This table contains the bulk modulus and shear modulus of 7 crystals of two elements. All values were obtained from calculations with PET-MAD-S 1.6+D3(BJ) in UPET.

| crystal | structure | bulk modulus (GPa) | shear modulus (GPa) |
|---|---|---|---|
| GeC | wurtzite | 182.4 | 148 |
| SrO | rock salt | 93.2 | 61 |
| InP | wurtzite | 67.2 | 30 |
| Sb2Se3 | R-3m | 38.0 | 22 |
| CdTe | P6_222 | 45.2 | 17 |
| Ga2Se5 | C2/m | 22.6 | 16 |
| AuI | P4_2/ncm | 19.1 | 7 |

The shear modulus ranges from 7 GPa for AuI to 148 GPa for GeC. The shear modulus and the bulk modulus tend to increase together: crystals with a higher shear modulus mostly show a higher bulk modulus. Compared with CdTe, Sb2Se3 has the higher shear modulus (22 GPa against 17 GPa) and nevertheless the lower bulk modulus (38.0 GPa against 45.2 GPa), contrary to the tendency.